## Films that contain oxygen and their calculated minimum direct gap, electron affinity and ionisation energy

We calculated the minimum direct gap, electron affinity and ionisation energy of 9 films that contain oxygen with PBE as implemented in VASP 6.6.1, and the table that follows reports the values obtained. The structures used here were not relaxed in the present calculations but had previously been relaxed with PBEsol.

| crystal | crystal structure | film | minimum direct gap (eV) | electron affinity (eV) | ionisation energy (eV) |
|---|---|---|---|---|---|
| Si6Sb2N4O3(010) | – | 8 Å, Sb at the surface | 1.40 | 2.73 | 4.1 |
| Ta2O5(010) | Pmmn | 6.5 Å | 3.00 | 3.60 | 5.6 |
| AlHO2(010) | Pnma | 7.1 Å | 3.93 | 2.59 | 6.5 |
| LaGaO3(100) | Pnma | 11.0 Å | 2.78 | 3.22 | 5.9 |
| Hf2Ti2TeO7(100) | – | 12 Å, Te at the surface | 0.49 | 4.60 | 5.1 |
| La2O3(11-20) | P-3m1 | 5.9 Å | 2.43 | 1.32 | 3.7 |
| CsRbO2(100) | Imm2 | 6.3 Å | 0.62 | 1.31 | 1.9 |
| SrHfO3(100) | I4/mcm | 11.4 Å | 3.97 | 2.07 | 6.0 |
| Mg5Zn2O7(100) | C2/m | 9.4 Å | 2.78 | 2.57 | 4.6 |

Within the table, SrHfO3(100) has the largest minimum direct gap, at 3.97 eV, while Hf2Ti2TeO7(100) has the smallest, at 0.49 eV. A general tendency emerges from the data, in that a higher ionisation energy is usually found in crystals with a larger minimum direct gap. Not all crystals follow the trend, as La2O3(11-20) and Hf2Ti2TeO7(100) show. The minimum direct gap is larger for La2O3(11-20) (2.43 eV versus 0.49 eV), but the ionisation energy of La2O3(11-20), 3.7 eV, is lower than that of Hf2Ti2TeO7(100), 5.1 eV.